Minimum direct gap and electron affinity of films that contain oxygen

We calculate the minimum direct gap and electron affinity of 9 films that contain oxygen. We use vdW-DF-C09 and run the calculations in SIESTA. The table below shows the results. We take the structures as relaxed with r2SCAN.

| crystal | crystal structure | film | minimum direct gap (eV) | electron affinity (eV) |
|---|---|---|---|---|
| CaLaAlO4(100) | I4mm | 3.7 Å | 3.8 | 1.00 |
| Y2HfO5(001) | Cmcm | 10.8 Å | 3.5 | 1.07 |
| SrHfO3(100) | Pnma | 5.8 Å | 3.4 | 1.30 |
| MgO(11-20) | wurtzite | 5.0 Å | 2.8 | 2.32 |
| HfSiO4(110) | I4_1/amd | 7.0 Å | 4.2 | 3.57 |
| Li2TaNbO6(11-20) | R-3 | 10.3 Å | 3.1 | 3.81 |
| TaAlO4(110) | I4_1md | 6.9 Å | 3.3 | 4.67 |
| LiInSi2O6(001) | C2/c | 5.1 Å | 1.1 | 4.87 |
| HfSnO4(010) | Pnc2 | 7.3 Å | 2.3 | 5.30 |

- The minimum direct gap ranges from 1.1 eV for LiInSi2O6(001) to 4.2 eV for HfSiO4(110).
- The electron affinity and the minimum direct gap tend to move in opposite directions. A larger electron affinity usually goes with a smaller minimum direct gap.
- Y2HfO5(001) has an electron affinity of 1.07 eV and a minimum direct gap of 3.5 eV. HfSiO4(110) has a larger electron affinity, 3.57 eV. Its minimum direct gap, 4.2 eV, is nonetheless larger. This pair goes against the trend.
- Another exception comes from TaAlO4(110) and MgO(11-20). The electron affinity of TaAlO4(110) is 4.67 eV, and that of MgO(11-20) is 2.32 eV. So TaAlO4(110) has the larger electron affinity. Still, its minimum direct gap of 3.3 eV is larger than the 2.8 eV of MgO(11-20).